Maximum shift of a host atom and defect formation energy of point defects in crystals that contain scandium

Below are 17 point defects in crystals that contain scandium with their maximum shift of a host atom and defect formation energy. The values come from MACE-MPA-0 calculations run in MACE.

<table>
<tr><th>crystal</th><th>crystal structure</th><th>defect</th><th>max. shift of a host atom (Å)</th><th>defect formation energy (eV)</th></tr>
<tr><td>ScInO3</td><td>P6_3/mmc</td><td>In vacancy, cell of 29 atoms</td><td>1.307</td><td>6.854</td></tr>
<tr><td>Y2ScInN4</td><td>C2/m</td><td>Cu interstitial, cell of 33 atoms</td><td>0.643</td><td>4.013</td></tr>
<tr><td>ScGaO3</td><td>Cm</td><td>Cu interstitial, cell of 31 atoms</td><td>0.776</td><td>3.108</td></tr>
<tr><td>YSc3AlInAs6</td><td>Pmm2</td><td>As vacancy (site 3 of 6), cell of 23 atoms</td><td>0.899</td><td>1.570</td></tr>
<tr><td>YSc3Al2N6</td><td>P3m1</td><td>Sc vacancy (site 2 of 3), cell of 47 atoms</td><td>0.148</td><td>7.568</td></tr>
<tr><td>ScPt3</td><td>Cu3Au type</td><td>Pt-on-Sc antisite, cell of 32 atoms</td><td>0.008</td><td>0.150</td></tr>
<tr><td>YScTa2O8</td><td>P2</td><td>Li interstitial, cell of 25 atoms</td><td>0.128</td><td>-0.267</td></tr>
<tr><td>Sc3Ga2InN6</td><td>Cm</td><td>Ga vacancy (site 2 of 2), cell of 23 atoms</td><td>0.267</td><td>3.580</td></tr>
<tr><td>Sc3AlN4</td><td>R-3m</td><td>N vacancy (next to 6 Sc), cell of 31 atoms</td><td>0.085</td><td>3.723</td></tr>
<tr><td>Sc4AlN5</td><td>R-3m</td><td>O interstitial, cell of 41 atoms</td><td>0.574</td><td>0.940</td></tr>
<tr><td>ScGa2InO6</td><td>P-3m1</td><td>Sc-on-Ga antisite, cell of 30 atoms</td><td>0.098</td><td>-3.773</td></tr>
<tr><td>ScNiSb</td><td>half-Heusler</td><td>Sb-on-Sc antisite, cell of 48 atoms</td><td>0.061</td><td>3.111</td></tr>
<tr><td>Y2ScAlN4</td><td>R-3m</td><td>Al-on-Sc antisite, cell of 32 atoms</td><td>0.052</td><td>2.686</td></tr>
<tr><td>ScAlN2</td><td>P3m1</td><td>N interstitial, cell of 37 atoms</td><td>0.769</td><td>1.809</td></tr>
<tr><td>Sc4Se3S3</td><td>–</td><td>Se vacancy (6-fold site), sheet, cell of 19 atoms</td><td>0.108</td><td>3.834</td></tr>
<tr><td>Sc2GaIn2N5</td><td>R3m</td><td>Ga-on-In antisite (site 1 of 2), cell of 30 atoms</td><td>0.586</td><td>-0.571</td></tr>
<tr><td>Sc5Al2N7</td><td>C2/m</td><td>Sc vacancy (site 2 of 3), cell of 41 atoms</td><td>0.158</td><td>7.176</td></tr>
</table>

Knowing the defect formation energy of a crystal here says little about its maximum shift of a host atom. Compare the Cu interstitial in ScGaO3 and the Sb-on-Sc antisite in ScNiSb. Their defect formation energies nearly match at 3.108 eV and 3.111 eV, while their maximum shifts of a host atom are 0.776 Å and 0.061 Å. Crystals that contain indium, 6 in all, average 0.633 Å in maximum shift of a host atom, against 0.261 Å for the rest. The In vacancy in ScInO3 has the largest maximum shift of a host atom in the table, 1.307 Å. The smallest maximum shift of a host atom belongs to the Pt-on-Sc antisite in ScPt3, at 0.008 Å.

The defects are neutral. Their energies are for atoms exchanged with the pure elements.